Each row of the table is one of 10 crystals that contain zinc, and the columns give the Debye temperature, minimum optical phonon frequency and elastic constant C44. These numbers were not measured but calculated, with PET-OMat-S in UPET 0.3.1.

\begin{tabular}{lrrrr}
\hline
crystal & structure & elastic Debye temperature (K) & min. optical phonon at Γ (cm⁻¹) & C44 (GPa) \\
\hline
ZnIr3N & Pm-3m & 278.83 & -113.29 & 51 \\
LiLa2ZnIn2 & P-6m2 & 180.59 & -59.83 & 19 \\
Zn2Hg2TeS3 & P3m1 & 181.39 & 13.56 & 15 \\
ZnCd3Te3Se & R3m & 172.75 & 24.60 & 13 \\
Zn3Cd2CuO6 & P3m1 & 305.66 & 34.64 & 24 \\
Mg3ZnSe4 & R-3m & 310.76 & 37.32 & 28 \\
ScZn2CuSe4 & I-42m & 224.06 & 61.88 & 24 \\
TiZnIn2N4 & P-6m2 & 398.26 & 74.20 & 56 \\
NbZn2Ni9 & P4/mmm & 437.69 & 99.91 & 115 \\
Ti2ZnNiO6 & R3 & 560.16 & 132.50 & 53 \\
\hline
\end{tabular}

As a rule, crystals with a higher elastic constant C44 also have a higher Debye temperature, though the rule does not hold in every case. One exception is given by ZnIr3N and Zn3Cd2CuO6, with values of elastic constant C44 of 51 GPa and 24 GPa and values of Debye temperature of 278.83 K and 305.66 K. Here the crystal with the higher elastic constant C44, ZnIr3N, has the lower Debye temperature. The elastic constant C44 spans a range from 13 GPa for ZnCd3Te3Se up to 115 GPa for NbZn2Ni9. These are the lowest and highest values in the table.

Imaginary phonon frequencies are shown in the table as negative numbers. If one appears, we can conclude that the structure is not stable in the form given here.